**Comparison of crystals that contain tellurium by band gaps**

For 9 crystals that contain tellurium, the band gaps given below were calculated with LAK in VASP 6.6.1. The calculations rest on structures relaxed earlier with r2SCAN. The mean atomic mass is not a calculated result but follows directly from the chemical formula.

| crystal | structure | mean atomic mass (u) | band gap (eV) |
|---|---|---|---|
| GeBiSbTe4 | C2/m | 131 | 0.0 |
| Ba2CdTe3 | Pnma | 128 | 2.0 |
| Hg6TeS5 | C2 | 124 | 0.0 |
| NaAuTe4 | P2/c | 122 | 0.7 |
| LaAsTe | Pnma | 114 | 0.3 |
| Cd3TeSe2 | P2/m | 104 | 0.0 |
| Cd2TeS | R3m | 96 | 0.6 |
| Zr6FeTe2 | P-62m | 95 | 0.0 |
| Sc4TeSeO4 | Cmmm | 45 | 1.0 |

Ranked by band gap, the crystals show no orderly sequence in mean atomic mass.